We report the band gaps of 10 crystals that contain silicon, calculated at the WC level with PySCF. Structural relaxation was carried out beforehand at the PBE level. The mean atomic mass requires no calculation, as it is fixed by the chemical formula.

```
crystal,band gap (eV),mean atomic mass (u)
SiO2 (P6_422),6.08,20
TiSiC2 (P6_3mc),1.13,25
Si2SnO6 (C2),3.26,30
Si7Ge3 (Cm),0.36,41
SiSn3O8 (Immm),0.94,43
SiSn3O8 (Cmmm),0.75,43
SiGe2Sn (P3m1),0.00,73
SiGe4Sn3 (P-43m),0.00,84
HfSiGe2 (P-4m2),0.00,88
SiGe2Pb (P-4m2),0.00,95
```

The mean band gap is 2.76 eV for the 4 crystals that contain oxygen and 0.25 eV for all others. On the whole, the data show an inverse tendency, with a smaller band gap mostly found alongside a higher mean atomic mass. SiSn3O8 (Immm) and Si7Ge3 run counter to this tendency. The mean atomic mass of SiSn3O8 (Immm) (43 u) exceeds that of Si7Ge3 (41 u), whereas the band gap of SiSn3O8 (Immm) (0.94 eV) is larger than that of Si7Ge3 (0.36 eV).